# Volume per atom, density and minimum direct gap of crystals of three elements

This section looks at 14 crystals of three elements. For each of them, the volume per atom, density and minimum direct gap were calculated with PBE, using Quantum ESPRESSO 7.5.

```
crystal	structure	volume per atom (Å³)	density (g/cm³)	minimum direct gap (eV)
B3SbP2	P3m1	13.86	4.316	1.49
VIrO3	R3c	10.68	9.058	0.44
KPb2Br5	I4/mcm	33.76	5.244	3.16
Cu7AuO4	C2/m	13.80	7.078	0.40
LaScO3	cubic perovskite	13.45	5.723	2.85
Ba2TiO4	I4/mmm	15.69	5.842	1.99
ZrSi5N8	I-4	10.73	3.799	3.30
Ge2SnO6	C222	18.79	3.535	2.41
Si5P6O25	R-3	12.45	2.691	5.61
Cd2Sb2O7	Fd-3m	12.97	6.754	0.51
Cs3Ag2Cl5	P4/mmm	29.41	4.470	2.38
Pb2TeSe	P3m1	40.94	6.297	1.12
Cs3NiF5	P4/mbm	23.45	4.346	1.28
Ba4Sb2O	I4/mmm	36.68	5.231	0.67
```

Si5P6O25 has the largest minimum direct gap in the table (5.61 eV), while the smallest minimum direct gap belongs to Cu7AuO4 (0.40 eV). In most cases, a crystal with a higher density has a smaller minimum direct gap.

KPb2Br5 departs from this tendency: its density is higher than that of B3SbP2 (5.244 g/cm³ against 4.316 g/cm³), yet its minimum direct gap is larger (3.16 eV against 1.49 eV). The minimum direct gap of KPb2Br5 is 3.16 eV and that of Ba4Sb2O is 0.67 eV, a clear difference, even though their density is nearly the same (5.244 g/cm³ and 5.231 g/cm³).